The following values of minimum direct gaps were calculated for 13 crystals that contain antimony with HSE06@PBE, using GPAW. The crystal structures had been relaxed beforehand with PBEsol. The column of mean atomic mass follows from composition alone.

| crystal | mean atomic mass (u) | minimum direct gap (eV) |
|---|---|---|
| Ir2SbAsS2 (P2_1) | 108 | 2.368 |
| Ga5Sb4P (I-4) | 87 | 1.020 |
| Al3GaSb4 (I-42m) | 80 | 1.605 |
| AlGa3Sb2As2 (Pmm2) | 79 | 0.755 |
| KZnSb (P-6m2) | 75 | 1.363 |
| InPb2SbO6 (P4/mmm) | 75 | 2.698 |
| Ga8SbAs6P (Pmm2) | 73 | 1.102 |
| Ca4BiSbO (I4mm) | 72 | 1.966 |
| InBSbP (P3m1) | 70 | 1.168 |
| Al2In4SbP5 (Pm) | 66 | 0.976 |
| AlCdSbS4 (I-4) | 56 | 2.080 |
| Al2GaSbP2 (Imm2) | 51 | 1.466 |
| Li2TaSbO6 (R-3) | 41 | 5.321 |

Within this set, the minimum direct gap does not follow the mean atomic mass in any clear way. The mean minimum direct gap is 3.328 eV among the 3 crystals that contain oxygen and 1.390 eV among the others. At 5.321 eV, the minimum direct gap of Li2TaSbO6 is the largest in the set. That of AlGa3Sb2As2, 0.755 eV, is the smallest.